This table holds calculated formation energy, mean nearest-neighbour distance and density of states near the Fermi level for 9 crystals of four elements. The method was r2SCAN, run in the unnamed code.

```json
[
  {"crystal": "SrLaCuO4", "structure": "I4mm", "formation energy (eV/atom)": -2.48, "mean nearest-neighbour distance (Å)": 2.106, "DOS within 0.2 eV of the Fermi level (states/eV per atom)": 0.26},
  {"crystal": "TiTaNb2N4", "structure": "P3m1", "formation energy (eV/atom)": -1.44, "mean nearest-neighbour distance (Å)": 2.178, "DOS within 0.2 eV of the Fermi level (states/eV per atom)": 0.27},
  {"crystal": "ZnCu2PbSe4", "structure": "I-42m", "formation energy (eV/atom)": -0.41, "mean nearest-neighbour distance (Å)": 2.456, "DOS within 0.2 eV of the Fermi level (states/eV per atom)": 0.28},
  {"crystal": "MnCu3Se2S2", "structure": "Cmm2", "formation energy (eV/atom)": -0.43, "mean nearest-neighbour distance (Å)": 2.261, "DOS within 0.2 eV of the Fermi level (states/eV per atom)": 0.33},
  {"crystal": "Zr2HfNb2N5", "structure": "R3m", "formation energy (eV/atom)": -1.61, "mean nearest-neighbour distance (Å)": 2.237, "DOS within 0.2 eV of the Fermi level (states/eV per atom)": 0.34},
  {"crystal": "ZrTi2TaN4", "structure": "C2/m", "formation energy (eV/atom)": -1.70, "mean nearest-neighbour distance (Å)": 2.131, "DOS within 0.2 eV of the Fermi level (states/eV per atom)": 0.40},
  {"crystal": "ZrTiNb2N4", "structure": "I-4m2", "formation energy (eV/atom)": -1.51, "mean nearest-neighbour distance (Å)": 2.181, "DOS within 0.2 eV of the Fermi level (states/eV per atom)": 0.45},
  {"crystal": "Ti3Co3SiGe2", "structure": "P-6", "formation energy (eV/atom)": -0.61, "mean nearest-neighbour distance (Å)": 2.404, "DOS within 0.2 eV of the Fermi level (states/eV per atom)": 0.69},
  {"crystal": "NbCo3Ru3Mo", "structure": "Pm", "formation energy (eV/atom)": -0.01, "mean nearest-neighbour distance (Å)": 2.561, "DOS within 0.2 eV of the Fermi level (states/eV per atom)": 0.76}
]
```

Crystals with a larger mean nearest-neighbour distance tend to have a higher formation energy as well. The rule is not strict. Compare Zr2HfNb2N5 and TiTaNb2N4. Zr2HfNb2N5 has the larger mean nearest-neighbour distance, 2.237 Å against 2.178 Å. But its formation energy, −1.61 eV/atom, is lower than the −1.44 eV/atom of TiTaNb2N4. The mean nearest-neighbour distance ranges from 2.106 Å for SrLaCuO4 to 2.561 Å for NbCo3Ru3Mo.